Elastic constant C13, minimum optical phonon frequency and formation energy for a set of crystals of space group I4mm that contain copper

We consider here 12 crystals of space group I4mm that contain copper, whose elastic constant C13, minimum optical phonon frequency and formation energy were computed with MACE-MPA-0 in MACE and are listed in the table that follows.

```
crystal     C13 (GPa)  min. optical phonon at Γ (cm⁻¹)  formation energy (eV/atom)
Al2NiCuRu         121                           135.30                       −0.29
VCoCu             128                           160.48                       −0.01
InCu2Au2Bi         68                            15.07                       −0.05
CoCuPt            143                           118.96                        0.00
NiCuSn             94                           131.41                       −0.04
CoNiCu            136                           148.00                        0.06
AlNiCu            129                           187.30                       −0.36
Ti2CoCu3W2        164                            15.59                        0.05
CoCuRu            147                           131.35                        0.22
NiCuRu            159                           137.26                        0.16
TiAlCu            103                           153.51                       −0.29
ZrTaCu            112                            91.36                        0.03
```

No crystal in the table exceeds Ti2CoCu3W2 in elastic constant C13 (164 GPa), and none falls below InCu2Au2Bi (68 GPa). A higher elastic constant C13 tends to accompany a higher formation energy in this table. Compare AlNiCu with NiCuSn. With 129 GPa against 94 GPa, AlNiCu has a higher elastic constant C13, yet its formation energy of −0.36 eV/atom is lower than the −0.04 eV/atom of NiCuSn. Although the elastic constant C13 of VCoCu, 128 GPa, is close to that of AlNiCu, 129 GPa, their formation energies differ markedly, at −0.01 eV/atom and −0.36 eV/atom.